Here are distance to the site's neighbours, change in volume per atom and density of states near the Fermi level for 18 point defects in crystals that contain silicon. Every value was calculated with PBEsol, using SIESTA.

| crystal | crystal structure | defect | mean distance to neighbours (Å) | change in volume (%) | DOS within 0.4 eV of the Fermi level (states/eV per atom) |
|---|---|---|---|---|---|
| PtSi | Pnma | 25% Pb | 2.900 | 12.51 | 0.303 |
| Mo2Si3Ge | Amm2 | 16.7% In | 2.747 | 5.71 | 0.268 |
| CoSi | CsCl type | 12.5% Zn | 2.487 | 3.61 | 0.767 |
| Pt2Si | I4/mmm | Sn-doped, cell of 24 atoms | 2.768 | 2.64 | 0.367 |
| Si3Ge | C2 | 25% Sb | 2.637 | 2.54 | 0.250 |
| Ni3PdSi4 | Pm | 8.33% Pt | 2.591 | 1.71 | 0.295 |
| TiTaSi2 | P-6m2 | 11.1% Zr | 2.840 | 1.27 | 0.497 |
| Si3GeSnC3 | P3m1 | 16.7% N | 2.064 | 1.22 | 0.187 |
| Ta2Si | I4/mcm | 25% As | 2.636 | 1.08 | 0.624 |
| HfSi2 | Cmcm | 12.5% Ga | 2.706 | 1.03 | 0.183 |
| Hf3Si2 | P4/mbm | 8.33% Zr | 2.761 | 0.30 | 0.665 |
| ZrTiSi2 | Pmn2_1 | 12.5% Ta | 2.655 | 0.06 | 0.364 |
| Si3Ge2Sn5 | R3m | 6.67% Tl | 2.730 | −0.11 | 0.182 |
| LaFeSi | P4/nmm | Ni-doped, cell of 24 atoms | 2.349 | −0.13 | 0.780 |
| BaSi2 | CdI2 type | Sr-doped, cell of 27 atoms | 3.240 | −0.71 | 0.337 |
| Si3Sn | Cm | 11.1% Al | 2.492 | −1.24 | 0.100 |
| BaSrSi4 | P2/m | La-doped, cell of 24 atoms | 3.140 | −2.72 | 0.320 |
| Si2Ge3Sn2C | Pmm2 | 25% Ga | 2.131 | −3.52 | 0.174 |

Of all entries, PtSi with 25% Pb shows the largest change in volume per atom, 12.51 %, and Si2Ge3Sn2C with 25% Ga the smallest, −3.52 %. Comparing change in volume per atom with density of states near the Fermi level across the table, I don't see a clear pattern.